For 17 films with (100) faces that contain phosphorus, the surface energy and mean nearest-neighbour distance listed here were calculated with SevenNet-0, using SevenNet 0.13.0.

| crystal | crystal structure | film | surface energy (J/m²) | mean nearest-neighbour distance (Å) |
|---|---|---|---|---|
| LiFeP(100) | P4/nmm | 9.2 Å | 1.12 | 2.3222 |
| Nb2AsP(100) | Imm2 | 8.4 Å | 1.95 | 2.5277 |
| Mo2AsP(100) | Pmn2_1 | 4.9 Å | 1.31 | 2.4318 |
| NbVAsP(100) | Imm2 | 5.0 Å | 1.67 | 2.4742 |
| WP(100) | Pnma | 11.5 Å | 1.65 | 2.4400 |
| Al5AsP4(100) | I-4 | 4.4 Å | 1.05 | 2.3379 |
| Ga5SbP4(100) | I-4m2 | 7.9 Å | 0.59 | 2.3746 |
| Al4GaP5(100) | I-4 | 13.1 Å | 1.33 | 2.3516 |
| GaAlP2(100) | P-4m2 | 17.5 Å | 0.77 | 2.3634 |
| BaFe2AsP(100) | I4mm | 3.8 Å | 0.93 | 2.3870 |
| TaNbAsP(100) | Imm2 | 8.3 Å | 1.92 | 2.5230 |
| In3SbAsP(100) | Imm2 | 6.6 Å | 0.38 | 2.6473 |
| P3N5(100) | Imm2 | 3.9 Å | 1.65 | 1.5853 |
| Al3AsP2(100) | Imm2 | 7.8 Å | 0.74 | 2.3535 |
| In5AsP4(100) | Imm2 | 8.5 Å | 0.49 | 2.5589 |
| GaIn2P3(100) | Imm2 | 6.1 Å | 0.56 | 2.4350 |
| Al3As2P(100) | I-4m2 | 5.9 Å | 0.66 | 2.3857 |

Across these crystals, the surface energy does not follow the mean nearest-neighbour distance in any evident way. Between P3N5(100) and In3SbAsP(100) lies the full spread in mean nearest-neighbour distance, from 1.5853 Å to 2.6473 Å. Despite almost equal mean nearest-neighbour distances, 2.3746 Å for Ga5SbP4(100) and 2.3516 Å for Al4GaP5(100), the two differ clearly in surface energy: 0.59 J/m² against 1.33 J/m².